The gap between filled and empty levels and maximum atomic spin moment of 13 point defects in crystals that contain oxygen were computed in VASP at the PBE level and are listed here.

```
crystal      crystal structure                                      defect  gap between filled and empty levels (eV)  max. spin moment of an atom (μB)
CuRhO2                    R-3m                Cu vacancy, cell of 27 atoms                                     0.031                               0.1
AlCuO2                    R-3m                  Cd-doped, cell of 28 atoms                                     0.000                               0.1
TaNb2BiO10                Amm2                  Hf-doped, cell of 28 atoms                                     0.108                               0.2
GeO2                    P3_221                                    16.7% In                                     0.000                               0.2
SiO2                        P1                   B-doped, cell of 24 atoms                                     0.327                               0.3
TaNbAl2N4O2                 P1                                     6.25% C                                     1.138                               0.3
ScAlGa2O6                   R3  Ga vacancy (site 2 of 2), cell of 39 atoms                                     0.000                               0.4
MgCdSn2O6                   R3  Sn vacancy (site 2 of 2), cell of 39 atoms                                     0.000                               0.5
CaGa4O7                   C2/c  Ga vacancy (site 2 of 2), cell of 23 atoms                                     0.366                               0.6
K3NaCr2O8                P-3m1                Cr vacancy, cell of 27 atoms                                     1.741                               1.4
Ni3TeO6                     R3                  Li-doped, cell of 40 atoms                                     0.000                               1.5
MnNiO3                     R-3                                    12.5% Mg                                     0.000                               2.9
VFeO4                     Cmcm                  Sn-doped, cell of 36 atoms                                     0.091                               4.0
```

Across the table, the gap between filled and empty levels says little about the maximum atomic spin moment.